### Table of mean nearest-neighbour distance and Fermi velocity for crystals of space group F-43m

This update covers 10 crystals of space group F-43m, with the mean nearest-neighbour distance and Fermi velocity of each calculated with LDA in GPAW.

\begin{tabular}{lrr}
\hline
crystal & mean nearest-neighbour distance (Å) & mean Fermi velocity (×10⁵ m/s) \\
\hline
TiAgRhRu & 2.6466 & 2.34 \\
Li2GaPt & 2.5731 & 8.89 \\
ScHfGaAu & 2.8662 & 2.03 \\
Li2PdSb & 2.6972 & 8.31 \\
Li2InAg & 2.7638 & 10.56 \\
NbAlCuPt & 2.6576 & 4.16 \\
TiInFeCo & 2.5578 & 2.27 \\
Li2PtSb & 2.6935 & 8.49 \\
InCoCuAu & 2.6341 & 4.48 \\
HfInFeCo & 2.6311 & 2.39 \\
\hline
\end{tabular}

The mean nearest-neighbour distance ranges from 2.5578 Å for TiInFeCo up to 2.8662 Å for ScHfGaAu. Put side by side, the Fermi velocity and mean nearest-neighbour distance values show no clear pattern.